Distance to the site's neighbours and change in volume per atom of point defects in crystals that contain tin

Calculations with PBEsol in CP2K gave distance to the site's neighbours and change in volume per atom for 16 point defects in crystals that contain tin. The results are listed below.

```
crystal,crystal structure,defect,mean distance to neighbours (Å),change in volume (%)
Cs2SnCl6,Fm-3m,25% Ba,3.5201,-4.68
Sn3P2N2,P2_1/m,"C-doped, cell of 28 atoms",2.4020,-3.11
CdAg2SnSe2S2,Fmm2,"O-doped, cell of 32 atoms",2.2518,-2.45
SnC,P6_3mc,4.17% Ga,2.0906,-0.99
SnTe,rock salt,6.25% S,3.0650,-0.93
Ti2SnC,P6_3/mmc,"Ge-doped, +1.6% biaxial strain in the (0001) plane, cell of 32 atoms",3.0466,-0.82
SiSn5,P-3m1,"In-doped, cell of 36 atoms",2.7390,-0.36
GeSn2Te2Se,P3m1,"Bi-doped, cell of 24 atoms",2.9399,0.35
Hf2Sn2TeS7,Cm,"Zr-doped, cell of 24 atoms",2.5488,0.41
TiNiSn,I-4m2,"25% Nb, +0.75% biaxial strain in the (001) plane",2.5652,0.46
SiGe2Sn,Pmm2,25% P,2.5818,0.63
Si7Sn,P-4m2,7.14% Ga,2.4066,0.80
SnS2,Fd-3m,"Br-doped, cell of 24 atoms",2.9319,1.52
SnSe,rock salt,25% Bi,3.0330,1.73
KSnO3,P4mm,25% Pb,2.1400,2.06
Si2GeSn,Pmm2,"Sb-doped, cell of 24 atoms",2.8367,2.47
```

In this table, the distance to the site's neighbours does not follow the change in volume per atom in any clear way. The change in volume per atom is largest for Sb-doped Si2GeSn (2.47 %) and smallest for Cs2SnCl6 with 25% Ba (−4.68 %).